Band gap, electron affinity and ionisation energy in a set of single layers that contain oxygen

The table below gives the band gap, electron affinity and ionisation energy of 10 single layers that contain oxygen, calculated with PBEsol in VASP.

```
crystal,band gap (eV),electron affinity (eV),ionisation energy (eV)
ZrMo2O8,3.3,5.57,8.8
ZnSeO4,1.7,6.26,8.0
SnSeO4,3.3,4.56,7.9
As2BrClO2,2.8,4.20,7.0
SbBrO,1.7,4.95,6.6
BePO3,3.1,3.54,6.6
Sn3Se2S2O2,1.6,4.71,6.3
BiIO,1.6,4.73,6.3
Sn3SO6,2.2,3.54,5.7
AlHO2,4.3,1.35,5.6
```

In terms of ionisation energy, ZrMo2O8 (8.8 eV) and AlHO2 (5.6 eV) mark the two ends of the range. Taken as a whole, the table suggests that a higher ionisation energy usually accompanies a larger electron affinity. An exception is BiIO compared with As2BrClO2: although the electron affinity of BiIO is larger (4.73 eV against 4.20 eV), its ionisation energy is lower (6.3 eV against 7.0 eV).